### Computed lattice parameter c and longitudinal speed of sound for crystals of space group Pbcn

The values in this table come from PBEsol calculations in the unnamed code and cover the lattice parameter c and longitudinal speed of sound of 7 crystals of space group Pbcn.

```
crystal	c (Å)	longitudinal speed of sound (km/s)
SiO2	4.50	11.827
GeO2	4.79	8.163
TiO2	4.88	8.839
MgF2	5.07	7.069
ZnF2	5.15	5.429
SnO2	5.25	6.461
ZnTe2O5	5.95	4.368
```

- The longitudinal speed of sound ranges from 4.368 km/s for ZnTe2O5 to 11.827 km/s for SiO2.
- Ranking the crystals by longitudinal speed of sound and by lattice parameter c gives broadly opposite orders, with a higher longitudinal speed of sound usually meaning a smaller lattice parameter c.
- Counter to this tendency, the lattice parameter c of TiO2 (4.88 Å) is larger than that of GeO2 (4.79 Å), even though the longitudinal speed of sound of TiO2 is higher (8.839 km/s vs 8.163 km/s).